# Table of density and volume per atom for crystals of two elements

I calculated the density and volume per atom of 15 crystals of two elements with PBE in VASP, and the table below lists the results. Mean atomic masses follow from the formulas and are given here only for comparison.

| crystal | density (g/cm³) | volume per atom (Å³) | mean atomic mass (u) |
|---|---|---|---|
| AuOs2 (fluorite) | 17.78 | 18.0 | 192 |
| Ta9Al (C2/m) | 15.24 | 18.0 | 166 |
| Ta5F2 (P4/mmm) | 14.45 | 15.5 | 135 |
| Hf2H3 (Pm-3m) | 11.53 | 10.4 | 72 |
| HfO2 (Pca2_1) | 10.37 | 11.2 | 70 |
| Mo3H (Pmmm) | 8.86 | 13.5 | 72 |
| Sb2Se (cubic Laves) | 6.58 | 27.1 | 107 |
| BaO (rock salt) | 5.76 | 22.1 | 77 |
| CoSi (P6/mmm) | 5.58 | 13.0 | 44 |
| AlAs4 (Fmmm) | 5.47 | 19.8 | 65 |
| ZnSe4 (C2) | 4.87 | 26.0 | 76 |
| Ga2S (R-3m) | 4.81 | 19.8 | 57 |
| Sr5P2 (Immm) | 3.41 | 34.8 | 71 |
| CdS4 (P4/mmm) | 3.41 | 23.4 | 48 |
| AlP5 (P4/mmm) | 2.62 | 19.2 | 30 |

In this set the density is lowest for AlP5 (2.62 g/cm³) and highest for AuOs2 (17.78 g/cm³). Crystals with a higher density mostly have a higher mean atomic mass as well, though not without exceptions. An exception I find is CoSi, whose density (5.58 g/cm³) is higher than that of Sr5P2 (3.41 g/cm³) while its mean atomic mass (44 u) is lower than that of Sr5P2 (71 u). I find Sr5P2 less dense than CoSi even though its atoms are heavier. This comes from the volume per atom, which is 34.8 Å³ for Sr5P2 and 13.0 Å³ for CoSi. I see the same kind of exception for HfO2 and ZnSe4. With 10.37 g/cm³, HfO2 has a higher density than ZnSe4 with 4.87 g/cm³, but its mean atomic mass of 70 u is lower than the 76 u of ZnSe4. The lower density of ZnSe4 compared with HfO2 is explained by the room its atoms take up, 26.0 Å³ per atom against 11.2 Å³. That more than makes up for their greater mass.